# Calculated volume per atom, band gap and effective hole mass for crystals that contain oxygen

This entry collects volume per atom, band gap and effective hole mass of 10 crystals that contain oxygen. We calculated everything with PBEsol, using the unnamed plane-wave code.

| crystal | volume per atom (Å³) | band gap (eV) | hole mass (mₑ) |
|---|---|---|---|
| Sr3VO4 (Pm-3m) | 15.04 | 1.025 | 3.86 |
| LaScAl2O6 (P4/nbm) | 10.13 | 2.796 | 2.11 |
| NbVO5 (Cm) | 12.97 | 1.682 | 2.09 |
| Mg2V2O7 (C2/m) | 12.04 | 2.494 | 2.04 |
| HfSiO4 (Cmmm) | 10.15 | 1.768 | 1.71 |
| SnSiO4 (I4_1md) | 10.02 | 2.396 | 1.35 |
| ThO2 (fluorite) | 14.30 | 4.402 | 1.17 |
| Zr2Hf2SnO10 (R-3m) | 10.80 | 2.827 | 0.86 |
| LuAlO3 (cubic perovskite) | 9.75 | 3.023 | 0.72 |
| HfO2 (fluorite) | 10.69 | 3.688 | 0.71 |

Of all crystals in the table, Sr3VO4 has the largest effective hole mass (3.86 mₑ) and HfO2 the smallest effective hole mass (0.71 mₑ). In most cases the crystal with the larger effective hole mass has the smaller band gap. Not every pair follows it. For LaScAl2O6 the effective hole mass is 2.11 mₑ and for HfSiO4 it is 1.71 mₑ, but the band gap of LaScAl2O6 (2.796 eV) is larger than that of HfSiO4 (1.768 eV). ThO2 and LuAlO3 are another exception: ThO2 has the larger effective hole mass (1.17 mₑ against 0.72 mₑ), yet its band gap is larger than that of LuAlO3 (4.402 eV against 3.023 eV). Among the crystals, 3 contain vanadium. Their mean effective hole mass is 2.66 mₑ, against 1.23 mₑ for the remaining ones.